Electron affinity, ionisation energy and band gap of films with (110) faces that contain silicon

The table lists the electron affinity, ionisation energy and band gap of 7 films with (110) faces that contain silicon. All values were calculated with PBEsol in VASP 6.6.1. The geometries used here had been relaxed with PBE first.

| crystal | crystal structure | film | electron affinity (eV) | ionisation energy (eV) | band gap (eV) |
|---|---|---|---|---|---|
| Si(110) | diamond | 15.5 Å, H-capped | 3.84 | 4.621 | 0.781 |
| SiGe(110) | zinc blende | 6.0 Å, H-capped | 3.26 | 4.715 | 1.452 |
| SnSiO4(110) | I4_1/amd | 4.6 Å | 6.21 | 7.914 | 1.704 |
| SiS2(110) | – | 10 Å, S at the surface | 4.33 | 6.747 | 2.420 |
| SiO2(110) | C222_1 | 8.8 Å | 4.65 | 7.186 | 2.538 |
| SiGeO4(110) | C222_1 | 15.2 Å | 4.41 | 8.279 | 3.864 |
| HfSiO4(110) | I4_1/amd | 9.4 Å | 3.62 | 7.923 | 4.304 |

The ionisation energy is highest for SiGeO4(110) (8.279 eV) and lowest for Si(110) (4.621 eV). There is a clear tendency here. Where the ionisation energy is higher, the band gap is usually larger too. SnSiO4(110) and SiS2(110) run the other way. The ionisation energy of SnSiO4(110), at 7.914 eV, is higher than the 6.747 eV of SiS2(110), yet the band gap of SnSiO4(110) is smaller, at 1.704 eV against 2.420 eV. The ionisation energy of SnSiO4(110) (7.914 eV) is close to that of HfSiO4(110) (7.923 eV). Their band gap, however, differs clearly, at 1.704 eV against 4.304 eV.